Table of mean nearest-neighbour distance, formation energy, transverse speed of sound and maximum zone-centre phonon frequency without LO shift for crystals of three elements

Each row gives one of 12 crystals of three elements, with the mean nearest-neighbour distance, formation energy, transverse speed of sound and maximum zone-centre phonon frequency without LO shift calculated with MACE-MPA-0 in MACE.

```json
[
  {"crystal": "Y2ZnO4 (R3m)", "mean nearest-neighbour distance (Å)": 2.124, "formation energy (eV/atom)": -2.95, "transverse speed of sound (km/s)": 3.00, "max. phonon at Γ, no LO shift (cm⁻¹)": 576.09},
  {"crystal": "Hf5C2N3 (C2/m)", "mean nearest-neighbour distance (Å)": 2.263, "formation energy (eV/atom)": -1.57, "transverse speed of sound (km/s)": 3.70, "max. phonon at Γ, no LO shift (cm⁻¹)": 556.70},
  {"crystal": "GaIn2N3 (Immm)", "mean nearest-neighbour distance (Å)": 2.230, "formation energy (eV/atom)": 0.20, "transverse speed of sound (km/s)": 3.49, "max. phonon at Γ, no LO shift (cm⁻¹)": 502.85},
  {"crystal": "ZrHf4N5 (Immm)", "mean nearest-neighbour distance (Å)": 2.250, "formation energy (eV/atom)": -1.80, "transverse speed of sound (km/s)": 3.21, "max. phonon at Γ, no LO shift (cm⁻¹)": 467.55},
  {"crystal": "Al2CuRh (P2/m)", "mean nearest-neighbour distance (Å)": 2.561, "formation energy (eV/atom)": -0.47, "transverse speed of sound (km/s)": 2.93, "max. phonon at Γ, no LO shift (cm⁻¹)": 313.08},
  {"crystal": "MnFe3Co2 (Cmmm)", "mean nearest-neighbour distance (Å)": 2.461, "formation energy (eV/atom)": 0.03, "transverse speed of sound (km/s)": 3.23, "max. phonon at Γ, no LO shift (cm⁻¹)": 261.66},
  {"crystal": "TiCo2Ir (P4/mmm)", "mean nearest-neighbour distance (Å)": 2.620, "formation energy (eV/atom)": -0.42, "transverse speed of sound (km/s)": 2.93, "max. phonon at Γ, no LO shift (cm⁻¹)": 248.19},
  {"crystal": "MgHgTe2 (P6_3mc)", "mean nearest-neighbour distance (Å)": 2.838, "formation energy (eV/atom)": -0.54, "transverse speed of sound (km/s)": 1.55, "max. phonon at Γ, no LO shift (cm⁻¹)": 244.29},
  {"crystal": "TaNbMo2 (Heusler)", "mean nearest-neighbour distance (Å)": 2.801, "formation energy (eV/atom)": -0.15, "transverse speed of sound (km/s)": 2.57, "max. phonon at Γ, no LO shift (cm⁻¹)": 217.38},
  {"crystal": "Zr2CuOs (P4/mmm)", "mean nearest-neighbour distance (Å)": 2.838, "formation energy (eV/atom)": -0.33, "transverse speed of sound (km/s)": 2.26, "max. phonon at Γ, no LO shift (cm⁻¹)": 208.75},
  {"crystal": "ZnCoTe2 (P3m1)", "mean nearest-neighbour distance (Å)": 2.553, "formation energy (eV/atom)": -0.11, "transverse speed of sound (km/s)": 1.57, "max. phonon at Γ, no LO shift (cm⁻¹)": 199.26},
  {"crystal": "Ta2NbRu3 (P4/mmm)", "mean nearest-neighbour distance (Å)": 2.724, "formation energy (eV/atom)": -0.29, "transverse speed of sound (km/s)": 2.09, "max. phonon at Γ, no LO shift (cm⁻¹)": 161.07}
]
```

Crystals with a higher transverse speed of sound tend to have a higher maximum zone-centre phonon frequency without LO shift, though not in every case. GaIn2N3 has a higher transverse speed of sound than Y2ZnO4 (3.49 km/s against 3.00 km/s). Its maximum zone-centre phonon frequency without LO shift, at 502.85 cm⁻¹, is nevertheless lower than the 576.09 cm⁻¹ of Y2ZnO4. With almost equal transverse speed of sound, 3.21 km/s for ZrHf4N5 and 3.23 km/s for MnFe3Co2, the two differ clearly in maximum zone-centre phonon frequency without LO shift: 467.55 cm⁻¹ against 261.66 cm⁻¹.